### The defect formation energy and outward shift of the neighbours of point defects in crystals that contain bismuth from calculation

The table below collects the defect formation energy and outward shift of the neighbours of 10 point defects in crystals that contain bismuth, all of which were calculated at the PBE+D3(BJ) level with the unnamed plane-wave code.

| crystal | crystal structure | defect | defect formation energy (eV) | mean outward shift of neighbours (Å) |
|---|---|---|---|---|
| BiSb3Te6 | Cm | Te vacancy (site 5 of 6), cell of 29 atoms | 1.539 | -0.172 |
| BiSbTe2Se | C2/m | Se vacancy, cell of 29 atoms | 2.036 | -0.111 |
| Bi3Sb3Te5Se4 | Cm | Bi-on-Te antisite (next to 1 Bi and 2 Sb), cell of 30 atoms | 0.513 | -0.107 |
| Bi4Te3Se3 | Pm | Se vacancy (site 6 of 6), cell of 39 atoms | 1.708 | -0.097 |
| BiSb5Te9 | Cm | Sb-on-Te antisite (site 9 of 9), cell of 30 atoms | 0.742 | -0.069 |
| BiSb3Te5Se | R3m | Se-on-Te antisite (site 4 of 5), cell of 30 atoms | -0.123 | -0.063 |
| Bi4Te3S3 | C2/m | S vacancy (6-fold site), cell of 29 atoms | 2.168 | -0.050 |
| Bi3SbTe6 | Pm | Bi vacancy (site 3 of 3), cell of 29 atoms | 2.199 | -0.040 |
| BiSbTe3 | Cm | Bi-on-Te antisite (site 2 of 9), cell of 40 atoms | 1.005 | -0.018 |
| Bi2TeSe2 | R-3m | Bi-on-Se antisite, cell of 35 atoms | 1.108 | 0.007 |

The largest outward shift of the neighbours in the set belongs to the Bi-on-Se antisite in Bi2TeSe2 (0.007 Å), and the smallest to the Te vacancy in BiSb3Te6 (-0.172 Å). The outward shifts of the neighbours do not follow the defect formation energies in any recognisable way across these crystals. The energies of the defects, all of which are neutral, are given for the exchange of atoms with the pure elements.